Listed below are the change in volume per atom, substitution energy, density of states near the Fermi level and distance to the site's neighbours of 11 point defects in crystals that contain nitrogen. All values were obtained from PBE calculations in Quantum ESPRESSO 7.5.

```
crystal  crystal structure                                                             defect  change in volume (%)  substitution energy (eV)  DOS within 0.4 eV of the Fermi level (states/eV per atom)  mean distance to neighbours (Å)
ScN              rock salt                                         Ta-doped, cell of 32 atoms                 -0.98                     0.494                                                       0.11                           2.1674
NbN              NiAs type                                         Ta-doped, cell of 36 atoms                  0.01                     0.130                                                       0.21                           2.2000
NbMoCN                P3m1                                          W-doped, cell of 36 atoms                 -0.50                     0.776                                                       0.31                           2.2148
Ti2NbN3              P-3m1                                          O-doped, cell of 24 atoms                  0.41                    -1.599                                                       0.44                           2.2293
Zr2HfN3               Pmmn                                         Ti-doped, cell of 24 atoms                 -1.23                     0.258                                                       0.34                           2.2491
ZrTi3N4               Cmmm                                          O-doped, cell of 32 atoms                  0.31                    -1.725                                                       0.42                           2.2702
HfN              NiAs type  F-doped, −3% biaxial strain in the (0001) plane, cell of 36 atoms                  0.91                     0.938                                                       0.31                           2.3476
Ti3CN2               P-3m1                                          S-doped, cell of 24 atoms                  4.69                     2.438                                                       0.38                           2.3478
Zr4C3N                R-3m                                          O-doped, cell of 32 atoms                  0.15                    -1.891                                                       0.20                           2.4017
ZrHfCN              P4/mmm                                         Bi-doped, cell of 32 atoms                  2.52                     6.893                                                       0.22                           2.4467
Al2PN                 R-3m                                         Ge-doped, cell of 28 atoms                  1.48                     1.007                                                       0.21                           2.5646
```

The distance to the site's neighbours tends to increase with the change in volume per atom: crystals whose change in volume per atom is larger mostly have a larger distance to the site's neighbours. One deviation concerns Ta-doped NbN and Ti-doped Zr2HfN3: with 0.01 % against -1.23 %, Ta-doped NbN has the larger change in volume per atom, yet its distance to the site's neighbours, 2.2000 Å, is smaller than the 2.2491 Å of Ti-doped Zr2HfN3. Likewise, the change in volume per atom of O-doped Ti2NbN3 (0.41 %) is larger than that of O-doped Zr4C3N (0.15 %), while the distance to the site's neighbours of O-doped Ti2NbN3 (2.2293 Å) is smaller than that of O-doped Zr4C3N (2.4017 Å). The 3 crystals that contain niobium have a mean distance to the site's neighbours of 2.2147 Å, compared with 2.3494 Å for the others.